Calculated formation energy and mean nearest-neighbour distance, crystals that contain nitrogen

Below are formation energy and mean nearest-neighbour distance for 14 crystals that contain nitrogen. All numbers come from our own PET-OMat-S calculations in UPET 0.3.1.

```
crystal,structure,formation energy (eV/atom),mean nearest-neighbour distance (Å)
GdN,rock salt,-1.65,2.4949
La2TaNbN4,P-6m2,-1.24,2.3275
Hf2NbN3,P-3m1,-1.54,2.2306
HfTaNbN3,P3m1,-1.23,2.2127
Ga5InN6,C2/m,0.04,2.1045
TaCrN2,Cm,-0.58,2.0763
YSc2AlIn2N6,Cm,-1.01,2.0621
VN,P6_3/mmc,-1.16,2.0609
TaCr5N6,Cm,-0.65,2.0120
GaN,P4_2/mnm,-0.47,1.9372
HfSiGe4N8,C2/m,-0.33,1.9356
B4As2PN,R3m,0.02,1.8687
Ge3N4,P6_3/m,-0.10,1.8520
ScAl2B2N5,R3m,-0.94,1.7250
```

The table shows the mean nearest-neighbour distance mostly running against the formation energy: higher formation energy, smaller mean nearest-neighbour distance. Not every pair follows the pattern. For Ga5InN6 and ScAl2B2N5, the formation energies are 0.04 eV/atom and -0.94 eV/atom, so Ga5InN6 has the higher formation energy, yet the mean nearest-neighbour distances are 2.1045 Å and 1.7250 Å, and the mean nearest-neighbour distance of Ga5InN6 is the larger one. Ga5InN6 has the highest formation energy in the table, at 0.04 eV/atom, and GdN the lowest, at -1.65 eV/atom.